**Point defects in crystals that contain calcium: maximum gap near the Fermi level and distance to the site's neighbours**

This table collects calculated maximum gap near the Fermi level and distance to the site's neighbours for 17 point defects in crystals that contain calcium. The calculations were carried out in the unnamed code with PBEsol.

| crystal | crystal structure | defect | max. gap near the Fermi level (eV) | mean distance to neighbours (Å) |
|---|---|---|---|---|
| Ba2CaWO6 | I4/m | K-doped, cell of 30 atoms | 2.96 | 3.00 |
| Ca2NCl | R-3m | Si-doped, cell of 28 atoms | 1.03 | 2.74 |
| CaAl2O4 | P2_1/m | Bi-doped, cell of 28 atoms | 2.64 | 2.59 |
| Ca2NbBiO6 | Amm2 | Pb-doped, cell of 40 atoms | 3.01 | 2.57 |
| CaHf2PbO6 | Imm2 | Sr-doped, cell of 40 atoms | 3.29 | 2.54 |
| CaSc2O4 | Cmcm | Cd-doped, cell of 42 atoms | 2.84 | 2.38 |
| CaGe2O5 | P-1 | 5% Se | 2.13 | 2.35 |
| Ca2PtO4 | Pbam | S-doped, cell of 28 atoms | 0.83 | 2.26 |
| CaZnO2 | P3m1 | Ag-doped, cell of 48 atoms | 1.21 | 2.22 |
| Ca2SiO4 | I4/mmm | 2.78% Se | 3.66 | 2.20 |
| CaMoO4 | I4_1/a | S-doped, cell of 24 atoms | 2.20 | 2.17 |
| CaGa2O4 | spinel | Na-doped, cell of 28 atoms | 2.72 | 2.17 |
| CaSnO3 | R-3 | 12.5% Ga | 3.07 | 2.03 |
| CaTiO3 | Pnma | 12.5% Ta | 2.61 | 1.97 |
| Ca2Ga2O5 | Ima2 | Al-doped, cell of 36 atoms | 2.58 | 1.94 |
| CaFeP2O7 | P-1 | As-doped, cell of 44 atoms | 0.57 | 1.70 |
| CaZnC2O6 | R-3 | B-doped, cell of 40 atoms | 3.99 | 1.37 |

For these crystals, the distance to the site's neighbours and the maximum gap near the Fermi level seem to vary independently of each other. The maximum gap near the Fermi level is largest for B-doped CaZnC2O6, at 3.99 eV, and smallest for As-doped CaFeP2O7, at 0.57 eV. With nearly equal distance to the site's neighbours, 2.20 Å for Ca2SiO4 with 2.78% Se and 2.17 Å for S-doped CaMoO4, the two crystals still have a clearly different maximum gap near the Fermi level, 3.66 eV and 2.20 eV.